We have now calculated the minimum direct gaps for 13 crystals of two elements, using PBE+D3(BJ) in GPAW, and the results are collected in the table. Before these calculations, we relaxed all structures with PBEsol. The mean atomic mass is given by the formula of each crystal and is not an output of the calculations.

```
crystal    structure  mean atomic mass (u)  minimum direct gap (eV)
SiO2          P3_121                  20.0                    6.194
SiO2          P3_221                  20.0                    6.188
Al2O3           C2/m                  20.4                    4.969
LiI         wurtzite                  66.9                    4.473
TeO2      P2_12_12_1                  53.2                    3.042
ZnS      zinc blende                  48.7                    2.233
Ga2S3             Cc                  47.1                    1.884
NaSi            C2/c                  25.5                    1.267
Cu2O            R-3m                  47.7                    1.174
CdSe        wurtzite                  95.7                    0.652
ZnTe          P6_422                  96.5                    0.537
Sn3N4           P31c                  58.9                    0.357
GaSb        wurtzite                  95.7                    0.153
```

SiO2 (P3_121) comes out on top for minimum direct gap with 6.194 eV, while GaSb sits at the bottom with 0.153 eV. As a rough rule here, the larger the minimum direct gap, the lower the mean atomic mass. The trend does not hold for LiI compared with NaSi. With 4.473 eV against 1.267 eV, LiI has the larger minimum direct gap, but its mean atomic mass of 66.9 u is higher than that of NaSi, which is 25.5 u. Splitting the table, we find a mean minimum direct gap of 4.313 eV for the 5 crystals that contain oxygen and 1.444 eV for the others.